Calculations with Quantum ESPRESSO 7.5 at the PBEsol+D3(BJ) level furnish the band gaps of the 7 crystals that contain chlorine collected in the following table. The geometries used here are those obtained from an earlier relaxation with PBE+D3(BJ). It should be borne in mind that the mean atomic mass follows from the formula rather than from the calculations.

| crystal | structure | band gap (eV) | mean atomic mass (u) |
|---|---|---|---|
| MgZnCl4 | C2/m | 4.266 | 38.58 |
| ZnCdCl4 | C2/m | 3.491 | 53.27 |
| CdCl2 | CdI2 type | 3.349 | 61.10 |
| CdCl2 | R-3m | 3.263 | 61.10 |
| CdCl2 | P-4m2 | 2.787 | 61.10 |
| Ag4I3Cl | P3m1 | 0.982 | 105.95 |
| CdHgAsCl | P3m1 | 0.000 | 105.84 |

Taken as a whole, the table shows the mean atomic mass decreasing as the band gap increases, albeit not in every case. Compare Ag4I3Cl with CdHgAsCl. With 0.982 eV against 0.000 eV, Ag4I3Cl has a larger band gap, yet its mean atomic mass of 105.95 u is higher than the 105.84 u of CdHgAsCl. No crystal in the table exceeds MgZnCl4 in band gap (4.266 eV), and none falls below CdHgAsCl (0.000 eV).